Using GPAW with PBE+D3(BJ), we computed effective hole mass, formation energy and minimum direct gap for 14 crystals that contain molybdenum. The values follow.

| crystal | hole mass (mₑ) | formation energy (eV/atom) | minimum direct gap (eV) |
|---|---|---|---|
| WMoTeSe3 (Pmn2_1) | 1.10 | -0.51 | 0.896 |
| Mo2TeSe3 (Pmn2_1) | 1.05 | -0.57 | 0.827 |
| W2Mo2TeS7 (P3m1) | 0.98 | -0.87 | 1.096 |
| Mo3Te2S4 (Cm) | 0.91 | -0.75 | 1.060 |
| Mo4Se7S (Pm) | 0.91 | -0.72 | 1.042 |
| WMoSe4 (Pmma) | 0.90 | -0.62 | 1.052 |
| WMoSe4 (C2/m) | 0.90 | -0.62 | 1.195 |
| W2Mo2Se5S3 (Pm) | 0.85 | -0.76 | 1.133 |
| Mo2Se3S (Cm) | 0.85 | -0.77 | 1.260 |
| WMo2Se4S2 (Cm) | 0.83 | -0.76 | 1.199 |
| WMoSe3S (Pmn2_1) | 0.83 | -0.70 | 0.974 |
| W2MoTeS5 (Cm) | 0.82 | -0.82 | 1.467 |
| TaReMo2S8 (Pmm2) | 0.72 | -1.02 | 1.397 |
| WMo4S10 (Cm) | 0.68 | -1.01 | 1.222 |

WMoTeSe3 shows the highest formation energy here (-0.51 eV/atom), while TaReMo2S8 shows the lowest (-1.02 eV/atom). Broadly, a crystal with a larger minimum direct gap has a lower formation energy. An exception: WMoSe4 (C2/m) has the larger minimum direct gap (1.195 eV against 1.060 eV for Mo3Te2S4) but a higher formation energy (-0.62 eV/atom against -0.75 eV/atom). For the 10 entries that contain sulfur, the mean formation energy comes to -0.82 eV/atom, compared with -0.58 eV/atom for the rest. Although WMo2Se4S2 and WMo4S10 nearly match in minimum direct gap (1.199 eV against 1.222 eV), their formation energies are clearly apart, -0.76 eV/atom against -1.01 eV/atom.